The table below lists the band gaps of 11 crystals of three elements, calculated with LDA in VASP. Structural relaxation was done beforehand, with PBEsol. The mean atomic mass is not a result of the calculations. It follows directly from the chemical formula.

| crystal | band gap (eV) | mean atomic mass (u) |
|---|---|---|
| MgTiH3 (Cmcm) | 0.0 | 15.0 |
| MnFeNi6 (Cmmm) | 0.0 | 57.9 |
| TaNbCo6 (P4/mmm) | 0.0 | 78.4 |
| Ti3WC4 (R-3m) | 0.0 | 46.9 |
| Fe4Co3Ni (Im-3m) | 0.0 | 57.4 |
| Sc4InN5 (R-3m) | 0.3 | 36.5 |
| Zn2TeSe (P-4m2) | 0.8 | 84.3 |
| Cd4GeS6 (Cc) | 1.2 | 65.0 |
| Si6GeC5 (R3) | 1.4 | 25.1 |
| TaVO5 (P2_1/m) | 1.5 | 44.6 |
| TaInO4 (P2/c) | 3.6 | 60.0 |

The mean atomic mass and the band gap do not appear to be related in any clear way for these crystals. The 3 crystals that contain tantalum have a mean band gap of 1.7 eV, compared with 0.5 eV for the others.